# The distance to the site's neighbours, change in volume per atom and substitution energy of point defects in crystals that contain phosphorus

Listed below are 13 point defects in crystals that contain phosphorus together with their distance to the site's neighbours, change in volume per atom and substitution energy, as calculated with PBE using the unnamed code.

\begin{tabular}{lrrrrr}
\hline
crystal & crystal structure & defect & mean distance to neighbours (Å) & change in volume (\%) & substitution energy (eV) \\
\hline
In4As2PN & Cm & S-doped, cell of 32 atoms & 2.7226 & 3.5 & -2.314 \\
Nb6AsP5 & C2 & Zr-doped, cell of 60 atoms & 2.6056 & 0.5 & -0.296 \\
Ga4Sb2AsP & Pm & Se-doped, cell of 32 atoms & 2.6237 & 1.8 & 0.183 \\
GaAlP2 & R3m & N-doped, cell of 28 atoms & 1.9744 & -4.5 & 0.252 \\
RuP2 & Pnnm & Co-doped, cell of 24 atoms & 2.3102 & -1.2 & 0.629 \\
TaNb2P3 & P-6m2 & V-doped, cell of 24 atoms & 2.4807 & -1.2 & 0.647 \\
InTlP2S7 & C2 & Ge-doped, cell of 33 atoms & 2.2456 & 0.1 & 0.933 \\
Al3AsP2 & P3m1 & Sb-doped, cell of 24 atoms & 2.5891 & 2.2 & 1.104 \\
In4AsP3 & P-43m & Sn-doped, cell of 32 atoms & 2.7734 & 2.2 & 1.527 \\
NaSnP & Cmc2\_1 & Si-doped, +1\% biaxial strain in the (10-10) plane, cell of 24 atoms & 2.8338 & 1.4 & 1.555 \\
Ta2AsP & Imm2 & Ge-doped, cell of 36 atoms & 2.6142 & 0.6 & 1.667 \\
GaInAsP & R3m & Si-doped, cell of 28 atoms & 2.5163 & 0.6 & 1.773 \\
Ga2AsP & C2 & C-doped, cell of 36 atoms & 2.0540 & -2.8 & 2.700 \\
\hline
\end{tabular}

The change in volume per atom ranges from −4.5 % for N-doped GaAlP2 to 3.5 % for S-doped In4As2PN. A crystal with a larger distance to the site's neighbours usually also has a larger change in volume per atom, with some exceptions. One counterexample is Si-doped NaSnP, whose distance to the site's neighbours of 2.8338 Å is larger than that of Sb-doped Al3AsP2 (2.5891 Å). Its change in volume per atom of 1.4 % is nevertheless smaller than the 2.2 % found for Sb-doped Al3AsP2. Splitting the table by whether the crystals contain arsenic gives a mean change in volume per atom of 1.1 % for those 8 and −1.1 % for the rest. The defects are neutral, and their energies refer to atoms exchanged with the pure elements.